This table holds calculated band gap and effective electron mass for 9 crystals of space group R3. The method is vdW-DF-cx, the program VASP. The structures were relaxed beforehand with PBE. The mean atomic mass is not a calculated result but follows from the formula.

| crystal | band gap (eV) | mean atomic mass (u) | electron mass (mₑ) |
|---|---|---|---|
| Mg2SiGeO6 | 4.453 | 24.5 | 0.4 |
| Mg2TiGeO6 | 3.133 | 26.5 | 1.3 |
| Sc2AlGaO6 | 4.529 | 28.3 | 0.6 |
| Mg2ZrGeO6 | 3.841 | 30.8 | 0.5 |
| Mg2GeSnO6 | 3.001 | 33.6 | 0.3 |
| Mg2HfGeO6 | 3.787 | 39.6 | 0.5 |
| NaLiTaNbO6 | 3.156 | 40.0 | 1.2 |
| Na2TaNbO6 | 2.644 | 41.6 | 0.7 |
| AlGaIn2O6 | 1.991 | 42.2 | 0.2 |

At 1.3 mₑ, the effective electron mass of Mg2TiGeO6 is the largest in the table. At 0.2 mₑ, that of AlGaIn2O6 is the smallest. Here the mean atomic mass says little about the effective electron mass.